Below are formation energy and maximum atomic spin moment for 8 crystals of space group I4/mmm that contain oxygen. Every value comes from PBE+U calculations done in VASP 6.6.1.

| crystal | formation energy (eV/atom) | max. spin moment of an atom (μB) |
|---|---|---|
| Na2CaV2O7 | -2.399 | 0.00 |
| La4Ni3O10 | -2.717 | 1.56 |
| Li2Y2Mn3O10 | -2.494 | 3.05 |
| Sr4VMn2O10 | -2.731 | 3.45 |
| Ba2CrSO6 | -2.208 | 3.71 |
| Ba2MnTl2O6 | -1.991 | 4.14 |
| Lu3Mn2O7 | -2.864 | 4.19 |
| Sr5Fe2MoO10 | -2.467 | 4.25 |

Plotted against each other, maximum atomic spin moment and formation energy scatter without a clear trend in this set.